# Surface energy and mean nearest-neighbour distance of films with (100) faces

Here are 7 films with (100) faces. The surface energy and mean nearest-neighbour distance in each row come from SevenNet-0 calculations run in SevenNet.

| crystal | crystal structure | film | surface energy (J/m²) | mean nearest-neighbour distance (Å) |
|---|---|---|---|---|
| In5AsP4(100) | Imm2 | 4.2 Å | 0.4 | 2.5592 |
| LaInO(100) | P4/nmm | 6.1 Å | 0.5 | 2.5301 |
| Al2NiPt(100) | I4/mmm | 4.1 Å | 1.4 | 2.5130 |
| Y2BiO2(100) | I4/mmm | 9.7 Å | 0.6 | 2.3751 |
| Al3AsP2(100) | Imm2 | 5.8 Å | 0.8 | 2.3519 |
| CoNiGe2(100) | Pmn2_1 | 3.4 Å | 0.9 | 2.3460 |
| CuBiSeO(100) | P4/nmm | 7.8 Å | 0.3 | 2.3055 |

In this table the surface energy and the mean nearest-neighbour distance show no clear relation. Split the table: 3 crystals contain oxygen. Their mean surface energy is 0.5 J/m², against 0.9 J/m² for the rest.